The table below collects the band gaps for 7 crystals that contain fluorine, computed with PBE+D3 in GPAW. Before any of these calculations, the crystal structures had been relaxed with PBE+D3(BJ), which is another method. Unlike the other columns, the mean atomic mass follows from the formula alone.

| crystal | band gap (eV) | mean atomic mass (u) |
|---|---|---|
| CuSbI2F2 (P4mm) | 0.00 | 79.5 |
| CuSbBr2F2 (P4mm) | 0.00 | 63.9 |
| CuSbCl2F2 (P4mm) | 0.00 | 49.0 |
| CuAuO4F2 (C2) | 0.48 | 45.3 |
| Ca2CdSnF8 (P4mm) | 2.26 | 38.6 |
| BrF3 (Cmc2_1) | 2.08 | 34.2 |
| CuHClF (R3m) | 0.87 | 29.8 |

Split the table into the 3 crystals that contain antimony and the others, and the mean band gap is 0.00 eV for the first group and 1.42 eV for the second. Most of the time, the crystal with the higher mean atomic mass is the one with the smaller band gap. Take Ca2CdSnF8 and CuHClF, though. The mean atomic mass of Ca2CdSnF8 is higher, 38.6 u to 29.8 u, but its band gap, at 2.26 eV, is larger than the 0.87 eV of CuHClF.